Table of surface energy and mean nearest-neighbour distance for films that contain antimony

The table below gives the surface energy and mean nearest-neighbour distance for 18 films that contain antimony, all of them calculated with PBEsol in VASP.

```
crystal             crystal structure    film  surface energy (J/m²)  mean nearest-neighbour distance (Å)
In2BiSb(010)                   P2_1/m   4.8 Å                   0.40                               3.1112
YSb(001)                    rock salt  12.2 Å                   0.64                               3.0210
YAgSb2(100)                    P4/nmm   4.3 Å                   0.91                               2.8979
GaSb(100)                       I-4m2  10.9 Å                   0.47                               2.8560
In3Sb2As(10-10)                 P-3m1  14.2 Å                   0.58                               2.8509
InAlSb2(110)                    I-42d   9.0 Å                   0.52                               2.7022
Ga2InSb3(100)                   I-4m2   8.8 Å                   0.51                               2.6769
AlSb(110)                 zinc blende  17.4 Å                   0.64                               2.6626
GaIn2SbAs2(11-20)                P3m1   8.6 Å                   0.42                               2.5804
RuSb2(010)                       Pnnm  10.0 Å                   1.35                               2.5728
Ga2InSb2P(010)                   Imm2   8.6 Å                   0.58                               2.5549
Ga4InSb4P(010)                     Cm   6.4 Å                   0.56                               2.5496
Al4BSb5(100)                     Imm2   6.3 Å                   0.67                               2.5045
CoAuSb4(110)                     P2/m  12.7 Å                   0.67                               2.4939
Al3Ga2SbAs4(11-20)                R3m   6.1 Å                   0.72                               2.4703
Ga5SbP4(100)                    I-4m2   3.9 Å                   0.61                               2.3122
NaSbO3(11-20)                     R-3   5.3 Å                   0.98                               1.9971
Na2LiSbO4(11-20)                P-6m2   3.6 Å                   0.27                               1.9937
```

The surface energy and the mean nearest-neighbour distance show no consistent relation across these crystals. Of the crystals in the table, RuSb2(010) has the highest surface energy, 1.35 J/m², and Na2LiSbO4(11-20) has the lowest, 0.27 J/m².